Listed below are 9 crystals of space group Pmm2 together with their maximum zone-centre phonon frequency without LO shift and formation energy. These quantities were computed at the LDA level, and the unnamed code was used for all calculations.

| crystal | max. phonon at Γ, no LO shift (cm⁻¹) | formation energy (eV/atom) |
|---|---|---|
| Cu3Ag3Sn2 | 195.96 | 0.0436 |
| Cs2ZnPbBr6 | 250.28 | -1.5000 |
| SiGeSn2 | 342.93 | 0.1080 |
| Ga3InSbP3 | 352.69 | -0.2388 |
| AlGa3SbAs3 | 367.37 | -0.2652 |
| AlGa3SbP3 | 419.58 | -0.3141 |
| AlGa3SbN3 | 719.27 | -0.4740 |
| TiSnSeO2 | 750.70 | -1.7915 |
| SrCaTiSnO6 | 834.64 | -2.9956 |

- The highest maximum zone-centre phonon frequency without LO shift in the table is found for SrCaTiSnO6 (834.64 cm⁻¹), and the lowest for Cu3Ag3Sn2 (195.96 cm⁻¹).
- A higher formation energy is generally accompanied by a lower maximum zone-centre phonon frequency without LO shift, although the trend is not strict.
- This tendency does not hold for AlGa3SbAs3 and Cs2ZnPbBr6. Although AlGa3SbAs3 has the higher formation energy of the two (-0.2652 eV/atom against -1.5000 eV/atom), its maximum zone-centre phonon frequency without LO shift, 367.37 cm⁻¹, is higher than that of Cs2ZnPbBr6, 250.28 cm⁻¹.